Substitution energy, change in volume per atom and density of states near the Fermi level across vanadium-doped crystals that contain nitrogen

The table lists the substitution energy, change in volume per atom and density of states near the Fermi level of 16 vanadium-doped crystals that contain nitrogen, all calculated with PBEsol in VASP.

```
crystal    crystal structure                     defect  substitution energy (eV)  change in volume (%)  DOS within 0.4 eV of the Fermi level (states/eV per atom)
Ti2Nb2CN3               Pmmm  V-doped, cell of 32 atoms                     1.707                -0.366                                                      0.442
HfTiCN                 I-4m2  V-doped, cell of 32 atoms                     1.516                -0.482                                                      0.301
ZrTiN2                  R-3m  V-doped, cell of 28 atoms                     1.607                -0.567                                                      0.415
Ti4C3N                 Pm-3m  V-doped, cell of 32 atoms                     1.132                -0.743                                                      0.275
WMo3N4                 P-3m1  V-doped, cell of 32 atoms                    -1.977                -0.901                                                      0.420
WN                    P6_3mc  V-doped, cell of 32 atoms                    -1.895                -0.907                                                      0.419
TaNbN                   P3m1  V-doped, cell of 27 atoms                     0.080                -1.041                                                      0.439
Ta3WN4                 P-6m2  V-doped, cell of 32 atoms                    -0.017                -1.169                                                      0.279
TaMoN                 P4/nmm  V-doped, cell of 24 atoms                     0.445                -1.179                                                      0.320
ZrHfN2                 P-3m1  V-doped, cell of 32 atoms                     2.191                -1.430                                                      0.300
TaNb2CN2               P-6m2  V-doped, cell of 24 atoms                     0.403                -1.517                                                      0.404
HfTiN2                P4/mmm  V-doped, cell of 32 atoms                     1.597                -1.719                                                      0.392
ZrHfTiN3                P3m1  V-doped, cell of 24 atoms                     1.840                -2.106                                                      0.370
ScN                rock salt  V-doped, cell of 32 atoms                     1.940                -2.124                                                      0.186
HfTi2N3               I4/mmm  V-doped, cell of 30 atoms                     1.596                -2.193                                                      0.419
ZrTi3N4                Pm-3m  V-doped, cell of 32 atoms                     0.911                -2.495                                                      0.421
```

Knowing the change in volume per atom of a crystal here tells little about its substitution energy.